**Work function, mean nearest-neighbour distance and surface energy of films with (101) faces**

The table below lists the work function, mean nearest-neighbour distance and surface energy of 9 films with (101) faces, calculated with PBEsol in SIESTA.

| crystal | crystal structure | film | work function (eV) | mean nearest-neighbour distance (Å) | surface energy (J/m²) |
|---|---|---|---|---|---|
| Ba2Mg(101) | I4/mcm | 11.2 Å | 1.194 | 3.56 | 0.6 |
| PdPb2(101) | I4/mcm | 4.4 Å | 3.978 | 2.80 | 0.7 |
| CuO(101) | P4_2/mmc | 7.7 Å | 5.620 | 1.87 | 1.0 |
| KFe2As2(101) | I4/mmm | 3.6 Å | 4.142 | 2.52 | 1.1 |
| PtO(101) | P4_2/mmc | 10.7 Å | 5.589 | 2.01 | 1.1 |
| BaRh2As2(101) | I4/mmm | 3.8 Å | 4.130 | 2.57 | 1.2 |
| Cr2In(101) | I4/mmm | 8.6 Å | 3.502 | 2.37 | 2.0 |
| TiCu(101) | P4/nmm | 8.3 Å | 3.953 | 2.54 | 2.7 |
| FeNi(101) | P4/mmm | 12.1 Å | 4.757 | 2.44 | 2.9 |

The mean nearest-neighbour distance ranges from 1.87 Å for CuO(101) to 3.56 Å for Ba2Mg(101). Sorting the table by mean nearest-neighbour distance shows the work function mostly decreasing as the mean nearest-neighbour distance increases. The rule does not hold for every pair. Although BaRh2As2(101) has the larger mean nearest-neighbour distance (2.57 Å, compared with 2.37 Å for Cr2In(101)), its work function of 4.130 eV is larger than the 3.502 eV of Cr2In(101).